The table lists the band gaps of 10 crystals that contain fluorine, calculated with r2SCAN in GPAW. Structural relaxation had been done earlier with LDA, and those structures were used as input. The mean atomic mass required no calculation. It was determined from the formula of each crystal.

| crystal | structure | band gap (eV) | mean atomic mass (u) |
|---|---|---|---|
| BaAuTeF | P4/nmm | 0.85 | 120 |
| BaAgTeF | P4/nmm | 2.19 | 98 |
| TaVF | Cm | 0.00 | 84 |
| BaCuSeF | P4/nmm | 1.67 | 75 |
| BaCuSF | P4/nmm | 1.82 | 63 |
| RbLaF4 | R-3m | 7.41 | 50 |
| CsHF2 | I4/mcm | 7.47 | 43 |
| CsKH2F4 | I422 | 7.41 | 31 |
| TiOF2 | P4/mmm | 2.64 | 25 |
| KHF2 | I4/mcm | 8.39 | 20 |

Crystals with a larger band gap mostly had a lower mean atomic mass. Against this tendency, the mean atomic mass of BaAgTeF (98 u) was higher than that of BaCuSeF (75 u), even though its band gap was larger (2.19 eV against 1.67 eV). Of all entries, the band gap of KHF2 was largest (8.39 eV), and that of TaVF was smallest (0.00 eV).